Worked example: mean nearest-neighbour distance and density of crystals of space group R3m that contain carbon

Here are 12 crystals of space group R3m that contain carbon together with their mean nearest-neighbour distance and density. These values are calculated, not measured: the method is PBE, and the program is VASP. Note the difference in kind here: the mean atomic mass comes from the formula alone, not from the calculations.

```json
[
  {"crystal": "Si4GeC5", "mean atomic mass (u)": 24.50, "mean nearest-neighbour distance (Å)": 1.904, "density (g/cm³)": 3.76},
  {"crystal": "TaSi7C8", "mean atomic mass (u)": 29.60, "mean nearest-neighbour distance (Å)": 1.913, "density (g/cm³)": 4.47},
  {"crystal": "Ti2Si3C5", "mean atomic mass (u)": 24.00, "mean nearest-neighbour distance (Å)": 1.925, "density (g/cm³)": 3.45},
  {"crystal": "Hf2Si3C5", "mean atomic mass (u)": 50.13, "mean nearest-neighbour distance (Å)": 1.950, "density (g/cm³)": 6.55},
  {"crystal": "Zr2Si3C5", "mean atomic mass (u)": 32.68, "mean nearest-neighbour distance (Å)": 1.970, "density (g/cm³)": 4.23},
  {"crystal": "Si2Ge3C3", "mean atomic mass (u)": 38.76, "mean nearest-neighbour distance (Å)": 2.034, "density (g/cm³)": 4.59},
  {"crystal": "TiAlCN", "mean atomic mass (u)": 25.22, "mean nearest-neighbour distance (Å)": 2.080, "density (g/cm³)": 4.38},
  {"crystal": "Si5Ge2C", "mean atomic mass (u)": 37.21, "mean nearest-neighbour distance (Å)": 2.219, "density (g/cm³)": 3.32},
  {"crystal": "HfTaCN", "mean atomic mass (u)": 96.36, "mean nearest-neighbour distance (Å)": 2.238, "density (g/cm³)": 13.87},
  {"crystal": "ZrWBC", "mean atomic mass (u)": 74.47, "mean nearest-neighbour distance (Å)": 2.255, "density (g/cm³)": 10.25},
  {"crystal": "Zr2Hf3C2N3", "mean atomic mass (u)": 78.40, "mean nearest-neighbour distance (Å)": 2.282, "density (g/cm³)": 10.64},
  {"crystal": "K5AuSeC", "mean atomic mass (u)": 60.43, "mean nearest-neighbour distance (Å)": 2.824, "density (g/cm³)": 2.47}
]
```

Reading down the mean nearest-neighbour distance column, K5AuSeC has the largest value at 2.824 Å, and Si4GeC5 has the smallest at 1.904 Å. In most rows, the mean atomic mass is higher when the mean nearest-neighbour distance is larger. This is a tendency rather than a strict rule. A departure from this is found for TiAlCN and Hf2Si3C5. Although the mean nearest-neighbour distance of TiAlCN is larger (2.080 Å versus 1.950 Å), its mean atomic mass is lower (25.22 u versus 50.13 u). Now follow one element down its group in the periodic table: Ti2Si3C5 1.925 Å, Zr2Si3C5 1.970 Å, Hf2Si3C5 1.950 Å. The mean nearest-neighbour distance does not change in one direction all the way. A useful pair to look at is Si5Ge2C and ZrWBC. With a mean nearest-neighbour distance of 2.219 Å and 2.255 Å they are close, yet the mean atomic mass is 37.21 u for Si5Ge2C and 74.47 u for ZrWBC.

Keep in mind that PBE tends to give volumes a little too large, which makes the densities a little too low.